We calculated the distance to the site's neighbours, change in volume per atom and maximum gap near the Fermi level of 10 point defects in crystals that contain carbon. The method was LDA, and the program was VASP.

```
crystal	crystal structure	defect	mean distance to neighbours (Å)	change in volume (%)	max. gap near the Fermi level (eV)
TiSi3C4	P3m1	P-doped, cell of 32 atoms	2.25	3.4	0.98
SiC	R3m	4.17% As	2.22	2.9	1.30
TiGeC2	P6_3mc	In-doped, cell of 32 atoms	2.17	2.0	0.65
Si4SnC5	Cm	P-doped, cell of 30 atoms	2.16	3.4	0.52
HfSiC2	R3m	N-doped, cell of 28 atoms	2.02	-0.7	1.24
Al2CS	R3m	N-doped, −2% biaxial strain in the (0001) plane, cell of 28 atoms	1.96	-0.6	0.96
GeC7	P-43m	Si-doped, cell of 64 atoms	1.75	-0.5	2.40
C	I4/mmm	P-doped, cell of 32 atoms	1.71	4.1	1.85
Si2CO6	C2	Al-doped, cell of 36 atoms	1.71	6.2	5.89
LiAlC2O6	R-3	N-doped, cell of 40 atoms	1.30	0.7	3.10
```

The maximum gap near the Fermi level and the distance to the site's neighbours tend to move in opposite ways. A larger maximum gap near the Fermi level usually comes with a smaller distance to the site's neighbours. Compare P-doped TiSi3C4 and P-doped Si4SnC5: maximum gap near the Fermi level 0.98 eV and 0.52 eV, distance to the site's neighbours 2.25 Å and 2.16 Å. Here the crystal with the larger maximum gap near the Fermi level has the larger distance to the site's neighbours, against the trend.